Calculated elastic constant C11, minimum optical phonon frequency and elastic constant C12 of crystals that contain iron

Calculated values of elastic constant C11, minimum optical phonon frequency and elastic constant C12 for 7 crystals that contain iron are collected in the table. The calculations used MEAM in LAMMPS 22 Jul 2025.

| crystal | C11 (GPa) | min. optical phonon at Γ (cm⁻¹) | C12 (GPa) |
|---|---|---|---|
| Fe2CoNi2 (R-3m) | 311.9 | 79.08 | 141.9 |
| FeCoNi6 (R-3m) | 309.5 | 97.55 | 147.6 |
| FePd (R-3m) | 292.8 | 90.83 | 161.7 |
| Fe2Co3Ni3 (P-4m2) | 280.0 | 148.28 | 163.7 |
| Fe4Co3Ni (P4/mmm) | 235.0 | 116.42 | 189.6 |
| Fe2CoNi (P4/mmm) | 211.6 | 197.12 | 191.9 |
| MnFe2Co (P4mm) | 207.4 | 198.26 | 167.5 |

In most cases, the minimum optical phonon frequency is lower where the elastic constant C11 is higher. FeCoNi6 runs against this: its elastic constant C11 is higher than that of FePd (309.5 GPa against 292.8 GPa), yet its minimum optical phonon frequency, 97.55 cm⁻¹, is higher than the 90.83 cm⁻¹ of FePd. With 198.26 cm⁻¹, MnFe2Co has the highest minimum optical phonon frequency in the table, while Fe2CoNi2 has the lowest, 79.08 cm⁻¹.